The table covers 10 crystals of space group P-42m. Its columns give the lattice parameter a and elastic constant C13, as calculated with SevenNet-l3i5 in SevenNet.

| crystal | a (Å) | C13 (GPa) |
|---|---|---|
| Zr2HfGeS8 | 6.2577 | 71 |
| ScAlGa2N4 | 4.6268 | 128 |
| ScAl2GaN4 | 4.5460 | 129 |
| Zr2HfGeSe8 | 6.5820 | 66 |
| Si6SnC | 5.4283 | 75 |
| YAl2GaN4 | 4.6431 | 128 |
| Al2GaAsN4 | 4.5736 | 122 |
| TaCuAg2Te4 | 6.5445 | 10 |
| HfNb3O8 | 5.0728 | 98 |
| Si6SnPb | 5.8034 | 40 |

Of the crystals in the table, Zr2HfGeSe8 has the largest lattice parameter a, at 6.5820 Å. ScAl2GaN4 has the smallest, at 4.5460 Å. The table shows a tendency. The larger the lattice parameter a, the lower the elastic constant C13, in most cases. YAl2GaN4 and Al2GaAsN4 are an exception. YAl2GaN4 has the larger lattice parameter a (4.6431 Å against 4.5736 Å). Yet its elastic constant C13 is higher, at 128 GPa against 122 GPa. The mean lattice parameter a is 4.5974 Å for the 4 crystals that contain gallium. It is 5.9481 Å for the rest. A similar lattice parameter a does not mean a similar elastic constant C13. Zr2HfGeSe8 and TaCuAg2Te4 have a lattice parameter a of 6.5820 Å and 6.5445 Å, but an elastic constant C13 of 66 GPa and 10 GPa.

Some of these crystals exist only on paper. Calculations of this kind do not show which of them can be made.